## A table of work function, mean nearest-neighbour distance and maximum atomic spin moment for films that contain boron

We calculated the work function, mean nearest-neighbour distance and maximum atomic spin moment for 11 films that contain boron and collected the results in the table below. The method was PBE, and the program was VASP 6.6.1.

\begin{tabular}{lrrrrr}
\hline
crystal & crystal structure & film & work function (eV) & mean nearest-neighbour distance (Å) & max. spin moment of an atom (μB) \\
\hline
FeNiB2(010) & Amm2 & 5.8 Å & 4.675 & 1.9169 & 2.00 \\
MnCo2B3(100) & – & 8 Å, Mn at the surface & 3.513 & 1.9298 & 2.90 \\
FeCoB2(010) & Amm2 & 8.6 Å & 4.726 & 1.9381 & 2.07 \\
FeB(001) & Cmcm & 7.4 Å & 4.941 & 1.9401 & 1.76 \\
Fe4B3(001) & C2/c & 11.2 Å & 4.490 & 1.9443 & 2.29 \\
FeCoB(110) & Fmmm & 3.6 Å & 4.329 & 1.9648 & 2.57 \\
Fe2CoNiB2(110) & Fmm2 & 3.6 Å & 4.406 & 1.9657 & 2.61 \\
CoNi3B2(110) & Fmm2 & 7.3 Å & 4.805 & 2.0310 & 1.12 \\
Co3NiB2(110) & Fmm2 & 7.2 Å & 4.674 & 2.0376 & 1.58 \\
Co2B(101) & I4/mcm & 8.1 Å & 4.675 & 2.0599 & 1.29 \\
AlCo2B(110) & – & 8 Å, B at the surface & 4.675 & 2.1951 & 1.11 \\
\hline
\end{tabular}

As a rule, a larger work function went along with a smaller maximum atomic spin moment in this table. The rule was a tendency, and it had exceptions. The trend breaks for FeB(001) and AlCo2B(110). Although the work function of FeB(001) is larger (4.941 eV, compared with 4.675 eV for AlCo2B(110)), the maximum atomic spin moment of FeB(001) is larger (1.76 μB, compared with 1.11 μB).